This table holds calculated density of states near the Fermi level, volume per atom and formation energy for 10 crystals of space group Immm that contain tin. The calculations used PBEsol as implemented in VASP 6.6.1. The column of mean atomic mass comes from the chemical formula alone.

```
crystal     mean atomic mass (u)  DOS within 0.2 eV of the Fermi level (states/eV per atom)  volume per atom (Å³)  formation energy (eV/atom)
CoCuAg2Sn2                  95.9                                                       0.64                  17.3                       0.089
CuAg3Sn2                   104.1                                                       0.34                  18.8                       0.026
Co2NiCuSn2                  79.6                                                       1.04                  14.0                       0.026
NiCuAg2Sn2                  95.9                                                       0.45                  17.4                      -0.009
CuAg2PtSn2                 118.6                                                       0.36                  18.3                      -0.107
CuAgAu2Sn2                 133.8                                                       0.33                  18.7                      -0.110
CuAg2PdSn2                 103.9                                                       0.36                  18.2                      -0.121
CoNi2Sn6                    98.7                                                       0.40                  19.5                      -0.215
Hg2SnS3                    102.7                                                       0.26                  21.2                      -0.224
Ba2Sn3                     126.2                                                       0.57                  34.6                      -0.620
```

For Ba2Sn3 the volume per atom is 34.6 Å³, the largest volume per atom listed. For Co2NiCuSn2 it is 14.0 Å³, the smallest volume per atom listed. Where the formation energy is higher, the volume per atom is usually smaller. Compare CuAg3Sn2 and CuAg2PdSn2: formation energy 0.026 eV/atom against -0.121 eV/atom, volume per atom 18.8 Å³ against 18.2 Å³. Despite the higher formation energy, CuAg3Sn2 has the larger volume per atom. Mean volume per atom: 17.5 Å³ for the 7 crystals that contain copper, 25.1 Å³ for the rest.